### Computed band gap and mean nearest-neighbour distance of crystals that contain tellurium

For 6 crystals that contain tellurium I ran PBEsol+D3(BJ) calculations in Quantum ESPRESSO. The table gives the resulting band gap and mean nearest-neighbour distance. The mean atomic mass is not computed. I derived it from the formula.

| crystal | mean atomic mass (u) | band gap (eV) | mean nearest-neighbour distance (Å) |
|---|---|---|---|
| Sb2Te3 (R-3m) | 125 | 0.0 | 3.00 |
| Cd4Te3Se (Pmm2) | 114 | 0.5 | 2.70 |
| ZnCdTe2 (P-4m2) | 108 | 1.0 | 2.65 |
| Zn4Te3Se (Pmm2) | 90 | 1.1 | 2.51 |
| Zn4TeSe2S (P-42m) | 72 | 1.1 | 2.38 |
| Mg4Te3Se (Pmm2) | 70 | 2.0 | 2.65 |

Of all entries, Sb2Te3 has the largest mean nearest-neighbour distance (3.00 Å) and Zn4TeSe2S the smallest (2.38 Å). Where the mean nearest-neighbour distance is larger, the mean atomic mass is mostly higher as well. Compare Mg4Te3Se and Zn4Te3Se. The mean nearest-neighbour distance of Mg4Te3Se is larger (2.65 Å against 2.51 Å), but its mean atomic mass, 70 u, is lower than that of Zn4Te3Se, 90 u.